# Crystals that contain arsenic and their refractive index, Grüneisen parameter and estimated Vickers hardness

The table below lists refractive index, Grüneisen parameter and estimated Vickers hardness for 9 crystals that contain arsenic, all calculated at the PBEsol level with VASP 6.6.1.

| crystal | structure | long-wavelength refractive index | Grüneisen parameter at 300 K | estimated Vickers hardness (GPa) |
|---|---|---|---|---|
| Al3InAs4 | P-43m | 3.3 | 0.56 | 5.36 |
| AlAs | wurtzite | 3.1 | 0.48 | 5.74 |
| AlAs | zinc blende | 3.1 | 0.53 | 5.95 |
| Al2GaAs2P | Cm | 3.2 | 0.52 | 6.47 |
| Al3AsP2 | P3m1 | 3.0 | 0.45 | 6.58 |
| Al4AsP3 | R3m | 2.9 | 0.50 | 6.66 |
| Al2GaAsP2 | I-4m2 | 3.1 | 0.56 | 6.85 |
| Ga4AsP3 | P-4m2 | 3.4 | 0.72 | 7.63 |
| B6Sb5As | Cm | 3.4 | 0.83 | 13.71 |

As a rule, a larger Grüneisen parameter goes along with a higher refractive index in this table. Against this trend, Al2GaAsP2 has a larger Grüneisen parameter than Al2GaAs2P (0.56 and 0.52), but its refractive index of 3.1 is lower than the 3.2 of Al2GaAs2P.